Each row of the table below is one of 14 point defects in crystals that contain manganese. The columns give the outward shift of the neighbours, maximum shift of a host atom and maximum atomic spin moment, which we calculated with PBE in VASP.

| crystal | crystal structure | defect | mean outward shift of neighbours (Å) | max. shift of a host atom (Å) | max. spin moment of an atom (μB) |
|---|---|---|---|---|---|
| MnPdAs | P-62m | Mn-on-As antisite (next to 6 Mn and 3 Pd), cell of 27 atoms | -0.014 | 0.79 | 3.77 |
| Mn3Cd2O8 | P6_3mc | O vacancy (next to 1 Cd and 3 Mn), cell of 25 atoms | -0.082 | 0.33 | 2.81 |
| MnCdO2 | C2/m | Cd-on-Mn antisite, cell of 32 atoms | 0.121 | 0.14 | 4.34 |
| MnCr2O4 | spinel | Mn vacancy, cell of 27 atoms | 0.124 | 0.12 | 4.26 |
| MnF2 | P4_2/mnm | F vacancy, cell of 23 atoms | -0.103 | 0.12 | 4.58 |
| MnAlAu2 | Heusler | Mn vacancy, cell of 31 atoms | -0.118 | 0.12 | 3.80 |
| Mn2CoCuSb2 | R3m | Mn vacancy (4-fold site), cell of 23 atoms | 0.000 | 0.10 | 3.67 |
| MnAl4Cu | I422 | Mn-on-Al antisite, cell of 24 atoms | -0.025 | 0.10 | 3.48 |
| LiMn2Se4 | spinel | Li vacancy, cell of 27 atoms | -0.047 | 0.05 | 3.41 |
| MnPd | CsCl type | Mn-on-Pd antisite, cell of 32 atoms | 0.007 | 0.05 | 3.91 |
| MnBe4Ru | P6_3mc | Ru-on-Mn antisite, cell of 36 atoms | 0.005 | 0.04 | 2.54 |
| MnNi | CsCl type | Mn vacancy, cell of 31 atoms | -0.014 | 0.03 | 3.55 |
| Mn2Co21B6 | Fm-3m | Mn-on-Co antisite (12-fold site), cell of 29 atoms | 0.027 | 0.03 | 3.02 |
| Mn2ZnSe4 | spinel | Mn-on-Zn antisite, cell of 28 atoms | -0.001 | 0.02 | 4.09 |

Of all the crystals, the Mn vacancy in MnCr2O4 had the largest outward shift of the neighbours (0.124 Å), while the Mn vacancy in MnAlAu2 had the smallest (-0.118 Å). We looked for a trend between the outward shift of the neighbours and the maximum shift of a host atom and did not find one in this table. It was also useful to average by group. For the 3 crystals that contain oxygen, the mean outward shift of the neighbours came to 0.054 Å, compared with -0.026 Å for the remaining crystals.